# Crystals of four elements and their minimum direct gaps

Calculations with the unnamed plane-wave code at the r2SCAN+rVV10 level furnish the minimum direct gaps of the 14 crystals of four elements collected in the following table. The crystal structures had previously been relaxed with PBEsol. The mean atomic mass is not a result of the calculations but follows directly from the chemical formula.

```
crystal             minimum direct gap (eV)  mean atomic mass (u)
La2AlGaO6 (R-3)                        4.92                    47
HfSi4GeN8 (Pm)                         3.35                    34
Sr3Zr2TiO9 (Cmmm)                      3.34                    42
BaHfAl2O6 (P4/mmm)                     3.02                    47
ZrHfSi4N8 (Pm)                         2.65                    35
Zr2Hf2TiO10 (R-3m)                     2.48                    50
AlIn2Cu3O6 (C2/m)                      1.68                    45
Na2Cu2WO6 (C2/m)                       1.64                    41
AlInAsP (R3m)                          1.32                    62
SrYCoO4 (I4mm)                         1.25                    43
Ag6MoGeS8 (Pm)                         1.01                    67
AlIn4As2P3 (R3m)                       0.87                    73
AlGa4SbAs4 (Cm)                        0.82                    73
ZnHgSeS (R3m)                          0.23                    94
```

No crystal in the table exceeds La2AlGaO6 in minimum direct gap (4.92 eV), and none falls below ZnHgSeS (0.23 eV). A larger minimum direct gap tends to go with a lower mean atomic mass in this table. Compare La2AlGaO6 with Na2Cu2WO6: the minimum direct gap is larger for La2AlGaO6 (4.92 eV, against 1.64 eV), whereas the mean atomic mass is higher (47 u, against 41 u). Another case of this kind concerns Zr2Hf2TiO10 and SrYCoO4. Although the minimum direct gap of Zr2Hf2TiO10 is larger (2.48 eV, as opposed to 1.25 eV for SrYCoO4), its mean atomic mass is higher, namely 50 u against 43 u. Averaged over the 3 crystals that contain arsenic, the minimum direct gap is 1.00 eV, compared with 2.32 eV for the others.